# Layer spacing, mean nearest-neighbour distance and energy above the bulk in a set of sheets that contain sulfur

We list 12 sheets that contain sulfur in the table below. Each row shows the layer spacing, mean nearest-neighbour distance and energy above the bulk of one crystal. These values were computed with r2SCAN+D3(BJ) in VASP.

\begin{tabular}{lrrrr}
\hline
crystal & form & layer spacing (Å) & mean nearest-neighbour distance (Å) & energy above the bulk (J/m²) \\
\hline
MoTeS & 2 layers & 6.576 & 2.520 & 0.638 \\
NbW3S8 & 2 layers & 6.062 & 2.410 & 0.527 \\
TaMoSe2S2 & 3 layers & 6.289 & 2.466 & 0.473 \\
HfPt3Se5S3 & 2 layers & 5.736 & 2.460 & 0.402 \\
NbGaSe2S2 & 2 layers & 5.971 & 2.394 & 0.356 \\
GeSeS & 2 layers & 6.020 & 2.465 & 0.332 \\
Sn2Se3S & 3 layers & 6.181 & 2.649 & 0.300 \\
Sn2TeSe2S & 2 layers & 6.393 & 2.683 & 0.297 \\
GaS & 2 layers & 7.778 & 2.326 & 0.279 \\
Ga4Se3S & 2 layers & 8.008 & 2.406 & 0.266 \\
In2SeS & 4 layers & 8.227 & 2.583 & 0.262 \\
In4TeSeS2 & 2 layers & 8.604 & 2.583 & 0.234 \\
\hline
\end{tabular}

Where the layer spacing is larger, the energy above the bulk is usually lower. MoTeS and GeSeS go against this tendency. The layer spacing of MoTeS is larger, at 6.576 Å against 6.020 Å. Yet its energy above the bulk is higher, at 0.638 J/m² against 0.332 J/m². Among these crystals, the energy above the bulk is highest for MoTeS (0.638 J/m²). It is lowest for In4TeSeS2 (0.234 J/m²).